Densities of states near the Fermi level, computed for crystals of space group P3m1 that contain selenium

The following table gives densities of states near the Fermi level for 14 crystals of space group P3m1 that contain selenium, as calculated by GPAW 26.7.0 at the r2SCAN level. Structure relaxation was carried out with PBE+D3(BJ) prior to the calculations reported here. Unlike the other columns, mean atomic mass does not come from the calculations but from the formula.

| crystal | mean atomic mass (u) | DOS within 0.2 eV of the Fermi level (states/eV per atom) |
|---|---|---|
| HfPt2Te5Se | 143 | 0.238 |
| TaBiTe2Se2 | 134 | 0.681 |
| NbPt2Te5Se | 133 | 0.512 |
| Pt3Te2Se4 | 128 | 0.294 |
| NbWTe2Se2 | 115 | 0.529 |
| Re2Se3S | 107 | 0.692 |
| TaReSe2S2 | 98 | 0.682 |
| GaAuSeS | 94 | 0.175 |
| NbWSe3S | 91 | 0.433 |
| TaSnSe2S2 | 87 | 0.330 |
| TiTeSe | 85 | 0.355 |
| ReMoSe2S2 | 84 | 0.468 |
| Ti2Se3S | 61 | 0.217 |
| Nb2SeS3 | 60 | 0.853 |

Mean atomic mass and density of states near the Fermi level show no clear relation in this table. The highest density of states near the Fermi level in the table is that of Nb2SeS3 (0.853 states/eV per atom), the lowest that of GaAuSeS (0.175 states/eV per atom). Crystals that contain rhenium (3 entries) have a mean density of states near the Fermi level of 0.614 states/eV per atom, the others one of 0.420 states/eV per atom.